Calculated outward shift of the neighbours, defect formation energy and maximum gap near the Fermi level, point defects in crystals that contain titanium

I computed outward shift of the neighbours, defect formation energy and maximum gap near the Fermi level for 8 point defects in crystals that contain titanium with PBE, using VASP. The results are in the table.

<table>
<tr><th>crystal</th><th>crystal structure</th><th>defect</th><th>mean outward shift of neighbours (Å)</th><th>defect formation energy (eV)</th><th>max. gap near the Fermi level (eV)</th></tr>
<tr><td>MgTi2MnO6</td><td>R3</td><td>Ti-on-Mn antisite, cell of 40 atoms</td><td>−0.1</td><td>−1.89</td><td>0.8</td></tr>
<tr><td>TiSi3O8</td><td>C2/m</td><td>Ti-on-Si antisite (site 2 of 2), cell of 36 atoms</td><td>0.1</td><td>−0.95</td><td>1.4</td></tr>
<tr><td>Hf2TiVO8</td><td>P2/m</td><td>V-on-Hf antisite, cell of 24 atoms</td><td>−0.1</td><td>3.62</td><td>1.0</td></tr>
<tr><td>La2TiZnO6</td><td>R-3</td><td>O vacancy, cell of 29 atoms</td><td>−0.2</td><td>4.85</td><td>1.3</td></tr>
<tr><td>ZrHf2TiO8</td><td>I-42m</td><td>O vacancy (4-fold site), cell of 23 atoms</td><td>−0.1</td><td>5.54</td><td>2.4</td></tr>
<tr><td>Mg2TiSiO6</td><td>R3</td><td>Mg vacancy (site 2 of 2), cell of 39 atoms</td><td>0.1</td><td>8.23</td><td>3.2</td></tr>
<tr><td>BaTiO3</td><td>R3m</td><td>Ba vacancy, −1.6% biaxial strain in the (0001) plane, cell of 34 atoms</td><td>0.0</td><td>8.34</td><td>2.4</td></tr>
<tr><td>MgTi2O5</td><td>Cmcm</td><td>Mg vacancy, cell of 47 atoms</td><td>0.1</td><td>8.92</td><td>2.7</td></tr>
</table>

The Mg vacancy in MgTi2O5 has the highest defect formation energy in the table, 8.92 eV. The Ti-on-Mn antisite in MgTi2MnO6 has the lowest, −1.89 eV. Where the maximum gap near the Fermi level is larger, the defect formation energy is mostly higher as well. The Ti-on-Si antisite in TiSi3O8 and the V-on-Hf antisite in Hf2TiVO8 go against this. The Ti-on-Si antisite in TiSi3O8 has the larger maximum gap near the Fermi level (1.4 eV against 1.0 eV), yet its defect formation energy is lower: −0.95 eV against 3.62 eV.

Defect energies are for neutral defects, with atoms exchanged with the pure elements.